### Table of lattice parameter c and band gap for crystals of space group Imm2

Using VASP 6.6.1 with BEEF-vdW, I obtained the lattice parameter c and band gap of 9 crystals of space group Imm2, listed in the table below. The mean atomic mass follows from the formula alone and is not a result of the calculations.

```
crystal    c (Å)  band gap (eV)  mean atomic mass (u)
In5Sb2As3   6.39           0.00                104.24
V3Ir4W      5.96           0.00                138.19
VIr4W3      6.45           0.00                171.42
W4Si3Ge5    8.13           0.00                 98.56
Ga5Sb2As3   5.95           0.00                 81.69
Al5Sb2As3   5.92           0.94                 60.32
CaHf2PbO6   5.79           3.47                 70.03
SrHf2PbO6   5.87           3.55                 74.78
BaHf2PbO6   5.96           3.57                 79.75
```

- The mean atomic mass and the lattice parameter c mostly rise together in this table: a higher mean atomic mass usually goes with a larger lattice parameter c.
- This does not hold for V3Ir4W and W4Si3Ge5. Although the mean atomic mass of V3Ir4W is higher (138.19 u compared with 98.56 u), its lattice parameter c of 5.96 Å is smaller than the 8.13 Å of W4Si3Ge5.
- Separating the 3 crystals that contain tungsten from the rest gives mean lattice parameters c of 6.85 Å and 5.98 Å, respectively.